**Table: band gap and lattice parameter a for crystals with the zinc-blende structure**

For 12 crystals with the zinc-blende structure I calculated the band gap and lattice parameter a with vdW-DF-cx, using VASP, and the following table sets out the results. The mean atomic mass in the table is not a result of the calculations. It follows directly from the formula.

| crystal | band gap (eV) | a (Å) | mean atomic mass (u) |
|---|---|---|---|
| SiC | 1.319 | 4.3686 | 20 |
| GaN | 1.727 | 4.5051 | 42 |
| WN | 0.000 | 4.6408 | 99 |
| TiC | 0.380 | 4.6997 | 30 |
| HfC | 0.203 | 5.0085 | 95 |
| GaP | 1.526 | 5.4497 | 50 |
| GaAs | 0.353 | 5.6797 | 72 |
| InP | 0.535 | 5.8964 | 73 |
| CdSe | 0.470 | 6.1146 | 96 |
| GaSb | 0.000 | 6.1326 | 96 |
| HgTe | 0.000 | 6.5440 | 164 |
| SnSb | 0.000 | 6.7987 | 120 |

The band gap drops steadily along GaN 1.727 eV, GaP 1.526 eV, GaAs 0.353 eV, GaSb 0.000 eV, as the changing element moves down its group. If I compare two crystals from the table, the one with the larger band gap more often than not has the lower mean atomic mass. Compare GaN and SiC. The band gap is 1.727 eV for GaN and 1.319 eV for SiC, the mean atomic mass 42 u and 20 u. Here the crystal with the larger band gap has the higher mean atomic mass, contrary to the trend.